For 7 crystals of space group C2/m, we calculated the mean nearest-neighbour distance and density with rigid-ion Morse, using LAMMPS, and the results are collected in the table below. The mean atomic mass listed here is fixed by the formula and is therefore not an outcome of the calculations.

```
crystal    mean atomic mass (u)  mean nearest-neighbour distance (Å)  density (g/cm³)
ZnSiO3                       28                               1.7879             4.90
Ca2Ge3O8                     33                               1.9214             4.60
TiGe3O8                      33                               1.8996             5.64
MgZn2O3                      34                               2.0869             6.10
ZnNi4O5                      38                               2.0903             6.89
Zr3GeO8                      40                               1.9827             5.51
Sr2ZrSnO6                    48                               2.1592             5.81
```

The mean nearest-neighbour distance ranges from 1.7879 Å for ZnSiO3 up to 2.1592 Å for Sr2ZrSnO6. In general, the mean nearest-neighbour distance is larger where the mean atomic mass is higher, although the trend is not strict. The trend does not hold for Zr3GeO8 and MgZn2O3. Although the mean atomic mass of Zr3GeO8, 40 u, is higher than that of MgZn2O3, 34 u, its mean nearest-neighbour distance is smaller, at 1.9827 Å against 2.0869 Å.